Each of the 15 crystals of space group Amm2 in the table was calculated with PET-OMat-S using UPET, and the columns give their formation energy, shear modulus, Debye temperature and mean nearest-neighbour distance.

```
crystal        formation energy (eV/atom)  shear modulus (GPa)  elastic Debye temperature (K)  mean nearest-neighbour distance (Å)
MnWB2                              −0.420                  163                         591.41                                 2.04
Hf3Ti2NbN6                         −1.613                  131                         535.38                                 2.20
TaNb2WP4                           −0.824                  128                         499.72                                 2.51
ZrTiVSi3                           −0.536                   66                         489.88                                 2.64
Co9Ag                               0.139                   76                         422.82                                 2.45
Co5PtSi3                           −0.369                   68                         404.15                                 2.27
Ti3CoPt2Si2Ge                      −0.830                   78                         399.67                                 2.43
Fe2CoNi2Pd3                        −0.042                   77                         397.56                                 2.59
Ti3CoPd2Ge3                        −0.644                   63                         384.39                                 2.49
Mn3Ru3Ge2                          −0.040                   57                         344.54                                 2.60
Pd5PtSi3                           −0.705                   54                         313.19                                 2.46
ZrMnNi2                            −0.187                   38                         308.02                                 2.50
ZrNbIr2                            −0.674                   74                         301.99                                 2.67
TaNb2WMo                           −0.081                   57                         278.20                                 2.78
Ga3InSbAs3                         −0.203                   28                         257.98                                 2.57
```

- The highest Debye temperature in the table belongs to MnWB2 (591.41 K), the lowest to Ga3InSbAs3 (257.98 K).
- If the crystals are compared in pairs, the one with the higher Debye temperature mostly has the higher shear modulus too.
- ZrTiVSi3 and Fe2CoNi2Pd3 go against this trend. ZrTiVSi3 has the higher Debye temperature of the two (489.88 K against 397.56 K), yet its shear modulus, 66 GPa, is lower than that of Fe2CoNi2Pd3, 77 GPa.